### Mean nearest-neighbour distance, elastic constant C12 and elastic constant C11 computed for crystals that contain tellurium

The following data cover 14 crystals that contain tellurium. For each crystal they give the mean nearest-neighbour distance, elastic constant C12 and elastic constant C11, calculated with PET-OMat-S in UPET.

```
crystal             mean nearest-neighbour distance (Å)  C12 (GPa)  C11 (GPa)
Li2VTe2 (P-4m2)                                   2.767         19         40
HgTe (zinc blende)                                2.888         29         50
MgMnTe2 (P3m1)                                    2.770         32         54
Mg2BeCd2Te5 (R3m)                                 2.721         26         54
Al2TeS2 (I4_1md)                                  2.354          7         54
Mg2Cd2TeSe3 (R3m)                                 2.646         31         64
GeSnTeS (R3m)                                     2.797         22         67
MgPb2Te2Se (P-3m1)                                3.061         26         67
HfPdTe4 (P-3m1)                                   2.804         22         69
Zn5HgTe4Se2 (P3m1)                                2.602         33         71
Be2Cd3TeS4 (I-4m2)                                2.374         38         87
Sc2TeSe (R-3m)                                    2.777         46        107
PdPtTe2 (P-3m1)                                   2.820         93        131
ScNbGe2Te2 (P4mm)                                 2.839         60        135
```

The table shows no clear relation between the mean nearest-neighbour distance and the elastic constant C11. Across the table, the mean nearest-neighbour distance is largest for MgPb2Te2Se and smallest for Al2TeS2. The two values are 3.061 Å and 2.354 Å. With 2.797 Å and 2.777 Å, the mean nearest-neighbour distances of GeSnTeS and Sc2TeSe are close. Their elastic constants C11 of 67 GPa and 107 GPa are not.